### Crystals that contain aluminium and their formation energy, mean nearest-neighbour distance and density

The following table gives calculated values for the formation energy, mean nearest-neighbour distance and density of 9 crystals that contain aluminium. All values come from MACE-MPA-0 calculations performed in MACE 0.3.16.

```
crystal               formation energy (eV/atom)  mean nearest-neighbour distance (Å)  density (g/cm³)
Al3Ru (P-6m2)                             -0.234                                2.577              5.0
NbAl5Co4 (P4/mmm)                         -0.554                                2.501              6.1
AlGaC (half-Heusler)                       0.831                                2.350              4.5
Al3AsN2 (Imm2)                            -0.947                                2.016              3.7
NbAlCoCu (P4mm)                           -0.257                                2.518              7.5
Na2AlGaO4 (P-3m1)                         -2.011                                2.029              3.5
AlIn4Sb3P2 (Imm2)                         -0.165                                2.674              5.0
GaAl3N4 (Pmc2_1)                          -1.228                                1.909              3.9
Al12Ag3Au (Im-3m)                         -0.003                                2.858              5.3
```

A larger mean nearest-neighbour distance is usually accompanied by a higher formation energy in this table. An exception is Al3Ru compared with AlGaC. Its mean nearest-neighbour distance is larger: 2.577 Å versus 2.350 Å. Its formation energy is lower: -0.234 eV/atom versus 0.831 eV/atom. Among the crystals in the table, Al12Ag3Au has the largest mean nearest-neighbour distance, at 2.858 Å, while GaAl3N4 has the smallest, at 1.909 Å.